**Values of Fermi velocity, mean nearest-neighbour distance and density of states near the Fermi level across crystals that contain aluminium**

For 15 crystals that contain aluminium, the Fermi velocity, mean nearest-neighbour distance and density of states near the Fermi level were calculated with r2SCAN+rVV10 using the unnamed plane-wave code and are given below.

| crystal | structure | mean Fermi velocity (×10⁵ m/s) | mean nearest-neighbour distance (Å) | DOS within 0.2 eV of the Fermi level (states/eV per atom) |
|---|---|---|---|---|
| TiAl | P4/mmm | 4.132 | 2.808 | 0.79 |
| TiAl | P4/nmm | 3.654 | 2.756 | 0.86 |
| Ti2AlMo | Heusler | 3.273 | 2.737 | 0.66 |
| Ti2AlW | P4/mmm | 4.214 | 2.731 | 0.55 |
| AlOs2Mo | Heusler | 3.777 | 2.642 | 0.58 |
| TiAlCuPt | F-43m | 2.738 | 2.640 | 0.36 |
| Al2PtIr | Heusler | 5.336 | 2.621 | 0.57 |
| TiAl2Co | I4/mmm | 2.689 | 2.606 | 0.57 |
| AlRu | CsCl type | 5.907 | 2.577 | 0.74 |
| Al2CoAg | P4/mmm | 8.807 | 2.540 | 0.23 |
| Al3Co | P4/mmm | 6.273 | 2.516 | 0.39 |
| Cr2Al | I4/mmm | 3.021 | 2.438 | 0.78 |
| Al2PN | P-3m1 | 10.492 | 2.198 | 0.28 |
| AlBTeC | P3m1 | 10.113 | 2.160 | 0.25 |
| AlBSeC | P3m1 | 10.720 | 2.048 | 0.21 |

- The highest density of states near the Fermi level belongs to TiAl (P4/nmm) (0.86 states/eV per atom), the lowest to AlBSeC (0.21 states/eV per atom).
- In most cases, the mean nearest-neighbour distance is larger where the density of states near the Fermi level is higher.
- The trend does not hold for Cr2Al and Ti2AlW. Although the density of states near the Fermi level of Cr2Al is higher (0.78 states/eV per atom versus 0.55 states/eV per atom), its mean nearest-neighbour distance, 2.438 Å, is smaller than that of Ti2AlW, 2.731 Å.